# Computed volume per atom and maximum atomic spin moment across crystals that contain germanium

Calculations with PBE in VASP 6.6.1 give the volume per atom and maximum atomic spin moment shown here. The set holds 8 crystals that contain germanium.

| crystal | structure | volume per atom (Å³) | max. spin moment of an atom (μB) |
|---|---|---|---|
| Ni2GeBi | Amm2 | 17.24 | 0.00 |
| ScMnSiGe2 | Cmmm | 17.16 | 0.00 |
| VGe3 | Pm-3n | 16.56 | 1.56 |
| Mn4GeP8 | I4_1/a | 15.83 | 1.15 |
| NaNi3SiGe | Imm2 | 14.33 | 0.00 |
| LuFe6Ge6 | P6/mmm | 13.92 | 1.88 |
| Ta6Fe8Ni8Ge7 | Fm-3m | 12.91 | 1.33 |
| MnNi2Ge | Heusler | 12.26 | 3.42 |

There is a tendency here. Crystals with a larger maximum atomic spin moment mostly show a smaller volume per atom. One exception is VGe3 compared with NaNi3SiGe. The maximum atomic spin moment of VGe3 is larger (1.56 μB against 0.00 μB). Its volume per atom, 16.56 Å³, is still larger than the 14.33 Å³ of NaNi3SiGe.